Below you will find minimum direct gap, electron affinity and ionisation energy of 10 films with (010) faces. The numbers come from r2SCAN+D3(BJ) calculations run in VASP. Before these calculations, the structures were relaxed with a different method, PBEsol.

```
crystal          crystal structure                     film  minimum direct gap (eV)  electron affinity (eV)  ionisation energy (eV)
GaInAs2(010)                    Cm                    8.3 Å                     1.37                     3.9                    5.17
Al2BAs3(010)                     –  11 Å, As at the surface                     1.09                     4.0                    4.84
Al2BAs2P(010)                    –   11 Å, P at the surface                     1.12                     4.0                    4.90
Al6As5P(010)                    Cm                   18.0 Å                     1.79                     4.4                    5.69
Al2InSbAs2(010)               Imm2                    4.2 Å                     1.31                     3.7                    4.91
ZnBi(010)                     Pbca                    7.9 Å                     0.64                     4.1                    4.41
Ag3SnP7(010)                P2_1/m                   16.5 Å                     0.35                     4.9                    5.27
Ga3AsPN(010)                    Cm                    7.3 Å                     1.94                     3.7                    5.59
SrCl2(010)                    Pnnm                    6.6 Å                     5.91                     2.0                    7.88
CaH2(010)                     Pnma                    7.1 Å                     3.82                     1.0                    4.58
```

Sorting by minimum direct gap mostly sorts by electron affinity in reverse: crystals with a larger minimum direct gap generally show a smaller electron affinity. The trend breaks for Al6As5P(010) and Al2BAs3(010). With 1.79 eV against 1.09 eV, the minimum direct gap of Al6As5P(010) is larger, while its electron affinity of 4.4 eV is larger than the 4.0 eV of Al2BAs3(010). For electron affinity, the mean is 4.2 eV across the 4 crystals that contain phosphorus and 3.1 eV across the others.